The data set covers 10 point defects in crystals that contain hafnium. For each of them it gives the gap between filled and empty levels and maximum atomic spin moment, calculated with PBEsol using VASP.

| crystal | crystal structure | defect | gap between filled and empty levels (eV) | max. spin moment of an atom (μB) |
|---|---|---|---|---|
| ZrHfGe2O8 | I-4 | P-doped, cell of 24 atoms | 0.000 | 0.1 |
| Hf2GeO6 | C222 | In-doped, cell of 36 atoms | 0.000 | 0.1 |
| Sr2HfSnO6 | I4/m | Sr vacancy, cell of 29 atoms | 0.000 | 0.2 |
| HfTiO4 | P2/c | 16.7% Bi | 0.145 | 0.2 |
| Hf2TiO6 | C222 | 25% Ag | 0.034 | 0.2 |
| HfO2 | P2_1/c | 12.5% F | 0.075 | 0.2 |
| HfSiO4 | Cmmm | 6.25% P | 0.442 | 0.3 |
| ZrHfO4 | P2_1/m | 6.25% N | 0.125 | 0.4 |
| Zr3HfO8 | Pmm2 | 12.5% N | 0.724 | 0.5 |
| Hf2TiVO8 | Pm | P-doped, cell of 24 atoms | 0.169 | 0.8 |

Sorting by gap between filled and empty levels brings out a trend: the maximum atomic spin moment is mostly larger where the gap between filled and empty levels is larger, even if not in every case. Against this tendency, HfTiO4 with 16.7% Bi has a larger gap between filled and empty levels than ZrHfO4 with 6.25% N (0.145 eV against 0.125 eV) but a smaller maximum atomic spin moment (0.2 μB against 0.4 μB).